**Crystals that contain cadmium: calculated Young's modulus, transverse speed of sound, formation energy and bulk modulus**

We consider 13 crystals that contain cadmium. Their Young's modulus, transverse speed of sound, formation energy and bulk modulus were calculated at the PET-OMat-S level with UPET and are listed in the table.

```
crystal	structure	Young's modulus (GPa)	transverse speed of sound (km/s)	formation energy (eV/atom)	bulk modulus (GPa)
MgCd3	P-6m2	21	1.04	-0.030	38
Cs4CdPb3Br12	Im-3m	21	1.33	-1.422	20
CrCdS2	R3m	24	1.44	-0.440	58
MgCdPCl	Pmm2	34	2.07	-0.793	29
Cd3HgTeSeS2	Amm2	37	1.55	-0.451	44
CdHg5Se6	Pm	39	1.42	-0.263	41
CdAg2SiSe2S2	C2	43	1.79	-0.408	50
Mg4CdSe4S	Imm2	43	2.14	-1.142	47
MgCdHg3S5	Imm2	46	1.73	-0.483	51
Mg3CdGe2	Pn-3m	64	2.49	-0.177	44
Cd3PbSe4	Pm-3m	68	1.94	-0.467	53
Cd3WN4	Pmn2_1	99	2.21	-0.016	110
Mn2ZnCd	P4/mmm	109	2.36	0.164	79
```

The values of the bulk modulus span a range between Cs4CdPb3Br12, at 20 GPa, and Cd3WN4, at 110 GPa. The bulk modulus and the Young's modulus broadly rise together: a higher bulk modulus usually goes with a higher Young's modulus. An example that departs from the trend is CrCdS2. Its bulk modulus of 58 GPa lies above the 44 GPa of Mg3CdGe2, yet its Young's modulus is lower: 24 GPa against 64 GPa.